The table below gives the minimum direct gap, ionisation energy, surface energy and electron affinity for 7 films that contain selenium. All values were obtained from r2SCAN calculations carried out in VASP.

| crystal | crystal structure | film | minimum direct gap (eV) | ionisation energy (eV) | surface energy (J/m²) | electron affinity (eV) |
|---|---|---|---|---|---|---|
| CaSe(110) | rock salt | 6.2 Å | 1.594 | 4.15 | 0.964 | 2.56 |
| Cd3SeS2(010) | Imm2 | 18.8 Å | 1.540 | 6.03 | 0.456 | 4.49 |
| LiInSe2(010) | Pna2_1 | 8.4 Å | 2.345 | 6.29 | 0.426 | 3.94 |
| CdSe(10-10) | wurtzite | 11.2 Å | 1.556 | 5.96 | 0.323 | 4.40 |
| TlAgSe(010) | Pnma | 11.5 Å | 1.388 | 4.96 | 0.298 | 3.60 |
| ZnHgSe2(11-20) | P3m1 | 6.2 Å | 1.820 | 5.94 | 0.229 | 4.12 |
| CdPbSe2(10-10) | P6_3mc | 7.3 Å | 1.822 | 5.51 | 0.164 | 3.71 |

In general, the electron affinity increases with the ionisation energy, so that a higher ionisation energy mostly goes along with a larger electron affinity. Comparing LiInSe2(010) and CdSe(10-10) shows a deviation from this behaviour, since LiInSe2(010) combines a higher ionisation energy (6.29 eV against 5.96 eV) with an electron affinity that is smaller (3.94 eV against 4.40 eV).